### Point defects in crystals that contain phosphorus: computed maximum gap near the Fermi level, distance to the site's neighbours and change in volume per atom

We calculate the maximum gap near the Fermi level, distance to the site's neighbours and change in volume per atom of 9 point defects in crystals that contain phosphorus with PBEsol, using Quantum ESPRESSO, and collect the results in the table below.

| crystal | crystal structure | defect | max. gap near the Fermi level (eV) | mean distance to neighbours (Å) | change in volume (%) |
|---|---|---|---|---|---|
| AlGa5P6 | P3m1 | In-doped, cell of 36 atoms | 1.3 | 2.508 | 1.314 |
| AlGaIn2P4 | P-4m2 | 25% Sn | 1.0 | 2.551 | 0.706 |
| LiZnP | half-Heusler | 12.5% Ga | 1.0 | 2.483 | 1.641 |
| CaCd2P2 | P-3m1 | Li-doped, cell of 30 atoms | 1.0 | 2.759 | -1.106 |
| Al2GaInP4 | P3m1 | 6.25% Si | 1.0 | 2.423 | 0.696 |
| ZnSnP2 | I-42d | Cu-doped, cell of 32 atoms | 0.7 | 2.263 | -2.809 |
| GaCuPCl | I2_12_12_1 | 12.5% Zn | 0.5 | 2.293 | 1.008 |
| TiCdAsP | R3m | 25% O | 0.4 | 2.333 | -6.547 |
| AlInSbP | R3m | 25% Be | 0.2 | 2.377 | -3.700 |

Crystals with a larger maximum gap near the Fermi level mostly have a larger distance to the site's neighbours as well. A comparison of Cu-doped ZnSnP2 and AlInSbP with 25% Be runs against this tendency. Cu-doped ZnSnP2 has the larger maximum gap near the Fermi level of the two (0.7 eV against 0.2 eV), while its distance to the site's neighbours (2.263 Å) is smaller than that of AlInSbP with 25% Be (2.377 Å).

In-doped AlGa5P6 and Li-doped CaCd2P2 contradict the tendency too. The maximum gap near the Fermi level is 1.3 eV for In-doped AlGa5P6 and 1.0 eV for Li-doped CaCd2P2, so In-doped AlGa5P6 has the larger maximum gap near the Fermi level, yet the distance to the site's neighbours of In-doped AlGa5P6, at 2.508 Å, is smaller than the value of 2.759 Å for Li-doped CaCd2P2. The largest value of the maximum gap near the Fermi level belongs to In-doped AlGa5P6 (1.3 eV) and the smallest to AlInSbP with 25% Be (0.2 eV).